We compute the work function and mean nearest-neighbour distance of 12 films that contain ruthenium with PBEsol, using the unnamed code, and collect the results in the table below.

| crystal | crystal structure | film | work function (eV) | mean nearest-neighbour distance (Å) |
|---|---|---|---|---|
| Fe3Ni5Ru2(101) | – | 10 Å, Ru at the surface | 5.33 | 2.466 |
| Co2Ru3B10(100) | – | 7 Å, Co at the surface | 5.08 | 1.852 |
| IrRuSiGe(110) | P4mm | 4.1 Å | 5.08 | 2.518 |
| Ni2RuSi6(001) | Immm | 5.8 Å | 4.97 | 2.301 |
| NiRuSi2(100) | Pmn2_1 | 6.0 Å | 4.77 | 2.281 |
| Al5Ru3Si(10-10) | – | 15 Å, Si at the surface | 4.73 | 2.484 |
| Ru2W2SeO7(010) | – | 14 Å, Se at the surface | 4.72 | 1.998 |
| Al4NiIr2Ru(10-10) | R-3m | 6.0 Å | 4.66 | 2.464 |
| Co6Ru(100) | C2/m | 7.8 Å | 4.54 | 2.402 |
| CoNi2RuSi2Ge2(001) | – | 9 Å, Ru at the surface | 4.50 | 2.351 |
| Al2Ru(100) | Fddd | 5.9 Å | 4.47 | 2.463 |
| Al3Ru2(001) | I4/mmm | 21.4 Å | 3.32 | 2.523 |

No systematic connection between mean nearest-neighbour distance and work function appears in these data.